In this round I calculated maximum shift of a host atom, outward shift of the neighbours, defect formation energy and maximum atomic spin moment for 14 point defects in crystals that contain sulfur using the unnamed plane-wave code with PBE+D3(BJ), and I list the values here.

```
crystal,crystal structure,defect,max. shift of a host atom (Å),mean outward shift of neighbours (Å),defect formation energy (eV),max. spin moment of an atom (μB)
LiH3CS3,Pna2_1,"H vacancy (site 3 of 3), cell of 63 atoms",1.100,1.07,1.711,0.22
GaIn3Se3S,P3m1,"Ga vacancy, cell of 31 atoms",1.072,-0.53,2.302,0.08
SnS2,CdI2 type,"Sn vacancy, +1.6% biaxial strain in the (0001) plane, cell of 26 atoms",0.749,-0.01,4.431,0.34
Al2SeS,P-6m2,"Al-on-S antisite, cell of 72 atoms",0.490,0.39,4.681,0.07
InS,C2/m,"S-on-In antisite, +1% biaxial strain in the (001) plane, cell of 36 atoms",0.486,0.02,3.598,0.16
V2TeSeS2,P3m1,"V vacancy (next to 6 S), cell of 35 atoms",0.446,-0.01,4.671,0.74
TiPt3Se7S,P3m1,"Se vacancy (site 5 of 7), cell of 35 atoms",0.397,0.37,1.803,0.50
Bi4Te3S3,C2/m,"Bi vacancy (site 1 of 2), cell of 29 atoms",0.389,0.02,2.386,0.27
TiSn3Se4S4,P3m1,"Se vacancy (site 3 of 4), cell of 47 atoms",0.284,0.26,2.038,0.46
VWSe2S2,P3m1,"Se-on-W antisite, cell of 24 atoms",0.168,0.09,5.390,0.62
NbVW2S8,Pmm2,"S vacancy (site 3 of 4), cell of 23 atoms",0.050,-0.03,3.654,0.62
VWS4,P-6m2,"S vacancy (next to 3 W), cell of 23 atoms",0.047,-0.04,3.466,0.63
ScVSe2S2,P3m1,"S-on-Se antisite (next to 3 Sc), cell of 24 atoms",0.040,-0.03,-0.017,0.78
VMoS4,P-6m2,"S vacancy (next to 3 Mo), cell of 23 atoms",0.038,-0.02,3.305,0.63
```

Broadly, a crystal with a larger maximum atomic spin moment has a smaller maximum shift of a host atom in these results. I note an exception in the V vacancy in V2TeSeS2 compared with the Se-on-W antisite in VWSe2S2: its maximum atomic spin moment is larger (0.74 μB versus 0.62 μB), while its maximum shift of a host atom is larger (0.446 Å versus 0.168 Å).

The maximum atomic spin moment ranges from 0.07 μB for the Al-on-S antisite in Al2SeS to 0.78 μB for the S-on-Se antisite in ScVSe2S2. Averaged over the 6 crystals that contain vanadium, the maximum atomic spin moment is 0.67 μB. For the rest it is 0.26 μB. The defect energies are for atoms exchanged with the pure elements, and all defects are neutral.